The following table contains calculated values of minimum direct gap, volume per atom and density for 11 crystals that contain sulfur. The calculations were carried out in SIESTA with LDA. The column of mean atomic mass was not produced by the calculations. It is simply worked out from the formula.

```
crystal      structure  minimum direct gap (eV)  volume per atom (Å³)  mean atomic mass (u)  density (g/cm³)
Pb4Bi2Te2S5       R-3m                     0.15                27.083                127.87              7.8
HgPb3S4           R-3m                     0.46                23.898                118.80              8.3
Mo2Te2SeS         P3m1                     1.05                21.164                 93.02              7.3
ZnHgS2              Cm                     0.59                21.710                 82.52              6.3
Cd3SeS2           P3m1                     0.79                24.704                 80.05              5.4
W3MoSeS7          P3m1                     1.64                17.311                 79.24              7.6
MgSnTeS         Pmn2_1                     1.20                25.616                 75.67              4.9
GeSnSeS             Pm                     0.68                22.712                 75.59              5.5
Zn2HgS3            R3m                     0.78                20.939                 71.25              5.7
GeS2            P3_121                     1.48                21.671                 45.58              3.5
LiScS2           P-6m2                     0.81                19.886                 29.00              2.4
```

Of all crystals in the table, HgPb3S4 has the highest density, 8.3 g/cm³, while LiScS2 has the lowest density, 2.4 g/cm³. It can be seen that density and mean atomic mass mostly rise together: the crystals with a higher density usually have a higher mean atomic mass. The trend does not hold everywhere. Compared with ZnHgS2, W3MoSeS7 has a higher density (7.6 g/cm³ against 6.3 g/cm³), but its mean atomic mass is lower (79.24 u against 82.52 u). Why is ZnHgS2 less dense than W3MoSeS7 when its atoms are heavier? The atoms of ZnHgS2 take up more room (21.710 Å³ compared with 17.311 Å³), and this outweighs the greater mass.